**Calculated density of states near the Fermi level, density, lattice parameter a and Fermi velocity of crystals of the CsCl type**

The table below gives the density of states near the Fermi level, density, lattice parameter a and Fermi velocity of 13 crystals of the CsCl type, all calculated with PBE in VASP 6.6.1.

| crystal | DOS within 0.2 eV of the Fermi level (states/eV per atom) | density (g/cm³) | a (Å) | mean Fermi velocity (×10⁵ m/s) |
|---|---|---|---|---|
| PtMo | 1.7 | 15.11 | 3.174 | 3.91 |
| TiW | 1.7 | 12.00 | 3.177 | 4.41 |
| NiMo | 1.6 | 9.57 | 2.994 | 3.25 |
| ZrAl | 1.1 | 5.05 | 3.387 | 3.42 |
| PdRu | 1.1 | 11.69 | 3.089 | 4.65 |
| CuPt | 1.0 | 15.55 | 3.023 | 3.10 |
| ZnRe | 0.9 | 14.81 | 3.044 | 5.48 |
| YNi | 0.7 | 6.32 | 3.385 | 6.32 |
| SnPb | 0.6 | 9.00 | 3.918 | 12.18 |
| CaIn | 0.5 | 4.44 | 3.870 | 8.76 |
| GaPb | 0.5 | 8.84 | 3.733 | 13.26 |
| CoB | 0.4 | 7.60 | 2.479 | 2.91 |
| ZnPd | 0.4 | 9.86 | 3.070 | 6.56 |

The table suggests that the lattice parameter a tends to be larger in crystals whose Fermi velocity is higher, at least as a rule. There are exceptions, such as ZnPd compared with ZrAl. The Fermi velocity is higher for ZnPd, at 6.56 ×10⁵ m/s rather than 3.42 ×10⁵ m/s, and yet the lattice parameter a is smaller, at 3.070 Å rather than 3.387 Å. ZnRe is another exception: its Fermi velocity is higher than that of PtMo (5.48 ×10⁵ m/s against 3.91 ×10⁵ m/s), yet its lattice parameter a is smaller (3.044 Å against 3.174 Å). SnPb has the largest lattice parameter a in the table, at 3.918 Å, and CoB the smallest, at 2.479 Å.